Calculated maximum atomic spin moment and maximum gap near the Fermi level of point defects in crystals that contain germanium

The maximum atomic spin moment and maximum gap near the Fermi level of 14 point defects in crystals that contain germanium are given below. These values come from calculations with PBEsol in GPAW 26.7.0.

```
crystal    crystal structure                                             defect  max. spin moment of an atom (μB)  max. gap near the Fermi level (eV)
Si2GeO6                   C2                         In-doped, cell of 36 atoms                              0.09                                4.20
GeSe2                   Fdd2                         Sb-doped, cell of 36 atoms                              0.13                                0.50
Mg2SiGeN4               P2_1         Mg vacancy (site 2 of 2), cell of 31 atoms                              0.14                                2.87
Zr3Ge3N8                  R3                       Ge vacancy, cell of 27 atoms                              0.18                                1.61
In2SiGeO7                 Cm                                           16.7% Mg                              0.18                                2.50
MgZnGe2O6                 R3  Zn-on-Ge antisite (site 2 of 2), cell of 40 atoms                              0.19                                2.64
SiGe3O8                   C2                                           6.25% Cl                              0.22                                1.97
GeSiC2                   R3m                   C interstitial, cell of 29 atoms                              0.23                                0.90
Ge3N4                 P6_3/m                   N interstitial, cell of 43 atoms                              0.29                                0.71
SiGeO4                  P2_1                          N-doped, cell of 24 atoms                              0.30                                2.47
K4PtGeF12              P-3m1                   H interstitial, cell of 37 atoms                              0.64                                0.93
GeSnO4               P-42_1m                                              25% V                              0.95                                0.68
CrGeTe3                    –                                    16.7% Al, sheet                              2.80                                0.39
MnGeO3                   R-3                   H interstitial, cell of 41 atoms                              4.29                                0.22
```

For the H interstitial in MnGeO3 the maximum atomic spin moment is 4.29 μB, the largest value in the table. For In-doped Si2GeO6 it is 0.09 μB, the smallest value. The maximum atomic spin moment and the maximum gap near the Fermi level are roughly opposed here. A larger maximum atomic spin moment generally comes with a smaller maximum gap near the Fermi level. An example against the trend is N-doped SiGeO4 compared with Sb-doped GeSe2. With 0.30 μB against 0.13 μB, N-doped SiGeO4 has the larger maximum atomic spin moment. Its maximum gap near the Fermi level, however, is larger: 2.47 eV against 0.50 eV.